# Crystals of space group Pnma: mean nearest-neighbour distance, band gap and density

Listed here are 19 crystals of space group Pnma with their mean nearest-neighbour distance, band gap and density, calculated at the PBEsol level using ABINIT.

```
crystal  mean nearest-neighbour distance (Å)  band gap (eV)  density (g/cm³)
HfRuSi                                2.5415          0.000             11.0
RbLiO                                 2.2007          2.462              3.6
TiO2                                  1.8226          3.120              2.7
YNi                                   2.6599          0.000              6.3
LiClO3                                1.6042          4.919              2.5
Li2HClO                               1.6115          5.194              1.5
CoB                                   1.9529          0.000              7.7
NiGe                                  2.3278          0.000              8.3
CuPS                                  2.1498          0.000              4.1
ZrSi                                  2.5879          0.000              5.7
NaMgF3                                2.0521          6.800              3.0
HfWSi                                 2.5703          0.000             13.3
LiScO2                                1.9915          4.321              3.0
CuPSe                                 2.2252          0.000              5.1
MgH2                                  1.9916          1.732              1.8
MgGeO3                                1.9252          3.112              5.2
PdB                                   2.0299          0.000              9.6
SrZrO3                                2.1719          3.742              5.5
NaTaO3                                2.0606          2.720              7.2
```

The table shows a general trend of smaller band gaps in crystals with higher densities. NaTaO3 does not fit this tendency: its density is higher than that of CuPS (7.2 g/cm³ against 4.1 g/cm³), yet its band gap is larger (2.720 eV against 0.000 eV).